The table below lists maximum shift of a host atom and defect formation energy for 18 lanthanum vacancies. All values were calculated with PBEsol in VASP.

| crystal | crystal structure | defect | max. shift of a host atom (Å) | defect formation energy (eV) |
|---|---|---|---|---|
| LiLa4AuO8 | Cmmm | La vacancy (site 2 of 2), cell of 27 atoms | 0.28 | 13.284 |
| LaYO3 | P3m1 | La vacancy, +2% biaxial strain in the (0001) plane, cell of 29 atoms | 0.61 | 12.618 |
| LaAlO3 | R-3c | La vacancy, cell of 39 atoms | 0.27 | 12.521 |
| LaAgF4 | R-3m | La vacancy, cell of 23 atoms | 1.03 | 12.369 |
| La2O3 | P6/mmm | La vacancy, +2% biaxial strain in the (0001) plane, cell of 29 atoms | 0.40 | 10.522 |
| SrLaCuO4 | I4mm | La vacancy, cell of 34 atoms | 0.30 | 10.231 |
| LaCuSeO | P4/nmm | La vacancy, cell of 31 atoms | 0.22 | 8.631 |
| La2BiSb | R-3m | La vacancy, cell of 27 atoms | 0.05 | 5.323 |
| LaRu2Si2 | I4/mmm | La vacancy, cell of 24 atoms | 0.02 | 5.151 |
| LaP5 | P2_1/m | La vacancy, cell of 35 atoms | 0.21 | 5.117 |
| SrLa2P2Cl2 | Cc | La vacancy (site 2 of 2), cell of 27 atoms | 0.91 | 4.013 |
| LaInPt4 | I-4m2 | La vacancy, +1% biaxial strain in the (001) plane, cell of 23 atoms | 0.75 | 3.598 |
| La2H5 | I4_1/amd | La vacancy, cell of 27 atoms | 0.43 | 3.494 |
| LaCo2C2 | I4/mmm | La vacancy, cell of 24 atoms | 0.38 | 2.225 |
| LaGa2 | Cmmm | La vacancy, −2.4% biaxial strain in the (11-20) plane, cell of 23 atoms | 0.38 | 1.986 |
| LaMg2 | cubic Laves | La vacancy, cell of 23 atoms | 0.05 | 1.948 |
| LaH2 | fluorite | La vacancy, cell of 47 atoms | 0.30 | 1.667 |
| BaLaMg4 | F-43m | La vacancy, cell of 23 atoms | 0.13 | 1.337 |

The defect formation energy does not follow the maximum shift of a host atom in any obvious way here. The mean defect formation energy comes to 11.301 eV across the 6 crystals that contain oxygen, and to 4.019 eV across the others. The defects carry no charge, and their energies are taken relative to the pure elements as the source and sink of atoms.